Table of minimum direct gap and lattice parameter a for crystals of space group P-3m1 that contain arsenic

Calculations with LDA in GPAW give the minimum direct gap and lattice parameter a of the 10 crystals of space group P-3m1 that contain arsenic shown in the table. The mean atomic mass is not a result of the calculations. It follows directly from the chemical formula.

\begin{tabular}{lrrr}
\hline
crystal & mean atomic mass (u) & minimum direct gap (eV) & a (Å) \\
\hline
MgBe2As2 & 38 & 2.480 & 3.7329 \\
CaBe2As2 & 42 & 1.276 & 3.8139 \\
CaMg2As2 & 48 & 1.692 & 4.2878 \\
SrMg2As2 & 57 & 1.614 & 4.3519 \\
CaZn2As2 & 64 & 0.448 & 4.0709 \\
BaMg2As2 & 67 & 1.478 & 4.4209 \\
SrZn2As2 & 74 & 0.316 & 4.1349 \\
CaCd2As2 & 83 & 0.286 & 4.3160 \\
SrCd2As2 & 92 & 0.197 & 4.3815 \\
BaCd2As2 & 102 & 0.226 & 4.4471 \\
\hline
\end{tabular}

The lattice parameter a ranges from 3.7329 Å for MgBe2As2 to 4.4471 Å for BaCd2As2. A larger lattice parameter a mostly goes with a higher mean atomic mass in this table. Compare SrMg2As2 and SrZn2As2: the lattice parameter a is 4.3519 Å for SrMg2As2 and 4.1349 Å for SrZn2As2, so SrMg2As2 has the larger lattice parameter a. Its mean atomic mass, however, is lower: 57 u against 74 u.